Defect formation energy and outward shift of the neighbours of gallium vacancies

This table holds calculated defect formation energy and outward shift of the neighbours for 9 gallium vacancies. The method is PBE, the unnamed program.

| crystal | crystal structure | defect | defect formation energy (eV) | mean outward shift of neighbours (Å) |
|---|---|---|---|---|
| Al2Ga4InSb7 | Cm | Ga vacancy (site 4 of 4), cell of 27 atoms | 2.17 | -0.321 |
| GaInSb2 | P-4m2 | Ga vacancy (site 1 of 2), cell of 23 atoms | 2.17 | -0.240 |
| AlGaBAs3 | P3m1 | Ga vacancy, cell of 23 atoms | 2.57 | -0.232 |
| AlGa2In3As6 | Cm | Ga vacancy (site 2 of 2), cell of 35 atoms | 3.15 | -0.197 |
| Ga2Te2S | Cc | Ga vacancy (next to 2 S and 2 Te), cell of 39 atoms | 2.05 | -0.196 |
| AlGa3O6 | Cm | Ga vacancy (site 2 of 3), cell of 39 atoms | 8.94 | 0.053 |
| YAlGa4N6 | Cm | Ga vacancy (site 2 of 2), cell of 35 atoms | 7.07 | 0.116 |
| AlGaCu2O4 | P-3m1 | Ga vacancy, cell of 31 atoms | 6.32 | 0.118 |
| CaGa4O7 | C2/c | Ga vacancy (site 2 of 2), cell of 23 atoms | 9.41 | 0.202 |

A higher defect formation energy tends to go with a larger outward shift of the neighbours. Exceptions exist. For the Ga vacancy in AlGaBAs3, the defect formation energy is 2.57 eV and the outward shift of the neighbours -0.232 Å, for the Ga vacancy in Ga2Te2S they are 2.05 eV and -0.196 Å, so the defect formation energy of the Ga vacancy in AlGaBAs3 is higher while its outward shift of the neighbours is smaller. The tendency also fails for the Ga vacancy in AlGa3O6 and the Ga vacancy in AlGaCu2O4: with 8.94 eV against 6.32 eV, the Ga vacancy in AlGa3O6 has a higher defect formation energy, while its outward shift of the neighbours of 0.053 Å is smaller than the Ga vacancy in AlGaCu2O4's 0.118 Å. The mean outward shift of the neighbours is 0.124 Å among the 3 crystals that contain oxygen and -0.178 Å among the rest. Of all entries, the Ga vacancy in CaGa4O7 has the largest outward shift of the neighbours (0.202 Å) and the Ga vacancy in Al2Ga4InSb7 the smallest (-0.321 Å).